This table lists 8 films that contain carbon with their ionisation energy, band gap and electron affinity. All values were calculated with RPBE in GPAW. These calculations start from structures that had already been relaxed with PBEsol.

<table>
<tr><th>crystal</th><th>crystal structure</th><th>film</th><th>ionisation energy (eV)</th><th>band gap (eV)</th><th>electron affinity (eV)</th></tr>
<tr><td>SiC(10-10)</td><td>wurtzite</td><td>8.0 Å, H-capped</td><td>4.929</td><td>3.0</td><td>1.932</td></tr>
<tr><td>TiSiC2(11-20)</td><td>P3m1</td><td>8.1 Å</td><td>4.184</td><td>1.0</td><td>3.183</td></tr>
<tr><td>BaCSNCl(010)</td><td>P2_1/m</td><td>6.9 Å</td><td>5.278</td><td>3.8</td><td>1.516</td></tr>
<tr><td>Si5Ge2C3(100)</td><td>C2</td><td>11.4 Å</td><td>4.351</td><td>0.3</td><td>4.030</td></tr>
<tr><td>SiC2(11-20)</td><td>P-3m1</td><td>4.4 Å</td><td>4.652</td><td>0.2</td><td>4.465</td></tr>
<tr><td>BPC2(110)</td><td>P222_1</td><td>14.3 Å</td><td>4.944</td><td>0.4</td><td>4.519</td></tr>
<tr><td>TaSi3C4(11-20)</td><td>P3m1</td><td>6.3 Å</td><td>4.419</td><td>0.5</td><td>3.957</td></tr>
<tr><td>SnGeSiC(11-20)</td><td>P3m1</td><td>3.7 Å</td><td>4.688</td><td>0.8</td><td>3.896</td></tr>
</table>

A larger band gap usually comes with a smaller electron affinity in this table, with some exceptions. Against this tendency, BPC2(110) has a larger band gap than Si5Ge2C3(100) (0.4 eV against 0.3 eV) but a larger electron affinity (4.519 eV against 4.030 eV).